The elastic constant C33, elastic constant C44 and longitudinal speed of sound of 9 crystals that contain niobium were calculated with PBEsol, using the unnamed plane-wave code, and are collected in the table.

| crystal | structure | C33 (GPa) | C44 (GPa) | longitudinal speed of sound (km/s) |
|---|---|---|---|---|
| Nb2Ni | I4/mcm | 333 | 67.6 | 5.77 |
| Li2TaNbO6 | R3 | 252 | 74.5 | 6.07 |
| BaNaNb2O6 | P4/mmm | 388 | 83.8 | 7.63 |
| NbO2 | I4_1/a | 395 | 84.8 | 7.59 |
| NbPtIrRu | P4mm | 454 | 103.7 | 5.24 |
| NbAlCoCu | P4mm | 251 | 129.9 | 6.18 |
| Ti3NbCN3 | P4mm | 683 | 163.5 | 9.55 |
| Nb3Mo3C2N4 | P-3m1 | 739 | 237.4 | 8.49 |
| ZrNbB4 | P6/mmm | 472 | 260.2 | 9.46 |

The elastic constant C33 of Nb3Mo3C2N4, 739 GPa, is the highest elastic constant C33 in the set. At the other end lies NbAlCoCu, with 251 GPa. Crystals with a higher elastic constant C44 tend to have a higher elastic constant C33. NbAlCoCu and BaNaNb2O6 run counter to this trend. The elastic constant C44 is 129.9 GPa for NbAlCoCu and 83.8 GPa for BaNaNb2O6, whereas the elastic constant C33 is 251 GPa and 388 GPa, so that the elastic constant C33 of NbAlCoCu is lower despite its higher elastic constant C44.